This table holds calculated degree of spin polarisation near the Fermi level, net spin moment per atom and density of states near the Fermi level for 7 crystals of space group P6_3/mmc. The calculations used PBEsol and were run in VASP 6.6.1.

| crystal | degree of spin polarisation (%) | net moment per atom (μB) | DOS within 0.2 eV of the Fermi level (states/eV per atom) |
|---|---|---|---|
| Co2Pd | 79 | 1.327 | 1.17 |
| DyMg2 | 70 | 1.584 | 2.59 |
| Fe2Pb | 63 | 1.530 | 0.97 |
| GdScIn | 55 | 2.605 | 1.23 |
| MnGaPt | 31 | 1.130 | 0.58 |
| TiMnN2 | 9 | 0.561 | 0.72 |
| Fe3Si | 1 | 1.197 | 1.16 |

In this set, GdScIn has the largest net spin moment per atom and TiMnN2 the smallest net spin moment per atom, with values of 2.605 μB and 0.561 μB. The density of states near the Fermi level and the net spin moment per atom tend to move together in this set: crystals with a higher density of states near the Fermi level usually have a larger net spin moment per atom. Co2Pd does not follow this: its density of states near the Fermi level is higher than that of Fe2Pb (1.17 states/eV per atom against 0.97 states/eV per atom), yet its net spin moment per atom is smaller (1.327 μB against 1.530 μB).